Each row is one of 12 indium-doped crystals, and the columns give its substitution energy, distance to the site's neighbours and change in volume per atom as calculated with MACE-MPA-0 using MACE.

| crystal | crystal structure | defect | substitution energy (eV) | mean distance to neighbours (Å) | change in volume (%) |
|---|---|---|---|---|---|
| Y3TlC | Pm-3m | In-doped, cell of 40 atoms | -0.3 | 3.464 | -0.05 |
| BeAu | P2_13 | In-doped, cell of 32 atoms | 1.0 | 2.743 | 1.14 |
| BeCdGe2As4 | I-4 | In-doped, cell of 40 atoms | 0.1 | 2.641 | 0.23 |
| ZnCd2S3 | P3m1 | In-doped, cell of 36 atoms | 0.6 | 2.567 | 1.08 |
| Si11Ge | P3m1 | In-doped, cell of 48 atoms | 1.2 | 2.539 | 1.04 |
| SiS2 | I-42d | In-doped, cell of 48 atoms | 1.1 | 2.475 | 2.87 |
| NaTlO2 | R-3m | In-doped, cell of 28 atoms | -2.3 | 2.250 | -1.25 |
| CrMo3N4 | P-3m1 | In-doped, cell of 32 atoms | 2.9 | 2.238 | 2.70 |
| LiNbO3 | R3c | In-doped, cell of 40 atoms | 1.8 | 2.203 | 1.66 |
| GeSn3O8 | Cmmm | In-doped, cell of 24 atoms | 1.4 | 2.153 | 0.60 |
| GaAlN2 | P3m1 | In-doped, cell of 32 atoms | 1.7 | 2.106 | 2.13 |
| BN | zinc blende | In-doped, cell of 54 atoms | 10.4 | 1.904 | 4.48 |

- The distance to the site's neighbours ranges from 1.904 Å for In-doped BN up to 3.464 Å for In-doped Y3TlC.
- Crystals with a higher substitution energy mostly have a smaller distance to the site's neighbours.
- One pair that goes against it is In-doped BeAu (substitution energy 1.0 eV, distance to the site's neighbours 2.743 Å) and In-doped NaTlO2 (substitution energy -2.3 eV, distance to the site's neighbours 2.250 Å). In-doped BeAu has the higher substitution energy, yet its distance to the site's neighbours is larger.
- Take the 3 crystals that contain nitrogen. Their mean distance to the site's neighbours is 2.083 Å, against 2.559 Å for the others.

All defects here are neutral. Their energies assume that atoms are exchanged with the pure elements.